**Computed mean nearest-neighbour distance and formation energy for crystals of space group Pm**

We calculated the mean nearest-neighbour distance and formation energy of 16 crystals of space group Pm. The method was PBE+D3(BJ). The calculations ran in VASP.

```
crystal        mean nearest-neighbour distance (Å)  formation energy (eV/atom)
PdPtTe2S2                                    2.528                     −0.3624
ReWTeSeS2                                    2.470                     −0.3959
ReWTe3Se                                     2.664                     −0.0902
NbWSeS3                                      2.438                     −0.9605
Sb4Te5S                                      2.913                     −0.1429
W3MoTe7Se                                    2.716                     −0.1489
V2Re2SeS7                                    2.370                     −0.7089
NbSnSeS3                                     2.505                     −0.7003
Zr2WMoS8                                     2.444                     −1.1194
Bi4Sb4Te5SeS6                                2.826                     −0.2481
Ti4Te2Se5S                                   2.554                     −0.9296
Ti2W2SeS7                                    2.414                     −1.0078
W2Mo2Te7Se                                   2.693                     −0.2099
VInP2Cl2                                     2.429                     −0.5089
Ga8Te2Se5S                                   2.469                     −0.4910
ZrPtP2F2                                     2.158                     −1.5546
```

ReWTe3Se has the highest formation energy, with −0.0902 eV/atom. ZrPtP2F2 has the lowest, with −1.5546 eV/atom. Crystals with a larger mean nearest-neighbour distance mostly have a higher formation energy as well. The tendency does not hold for Zr2WMoS8 and V2Re2SeS7. The mean nearest-neighbour distance of Zr2WMoS8 is 2.444 Å, that of V2Re2SeS7 is 2.370 Å. The formation energy of Zr2WMoS8 is −1.1194 eV/atom, that of V2Re2SeS7 is −0.7089 eV/atom, so it is lower for Zr2WMoS8. Compare Ti4Te2Se5S with Ga8Te2Se5S. The mean nearest-neighbour distance is 2.554 Å for Ti4Te2Se5S and 2.469 Å for Ga8Te2Se5S. Ti4Te2Se5S thus has the larger mean nearest-neighbour distance. Its formation energy is nevertheless lower, with −0.9296 eV/atom versus −0.4910 eV/atom. This is another exception. Split the table into two groups. The 9 crystals that contain tellurium have a mean formation energy of −0.3354 eV/atom. The rest have a mean of −0.9372 eV/atom. Compare Zr2WMoS8 with VInP2Cl2. The mean nearest-neighbour distance is almost equal, 2.444 Å against 2.429 Å. The formation energy is not, −1.1194 eV/atom against −0.5089 eV/atom.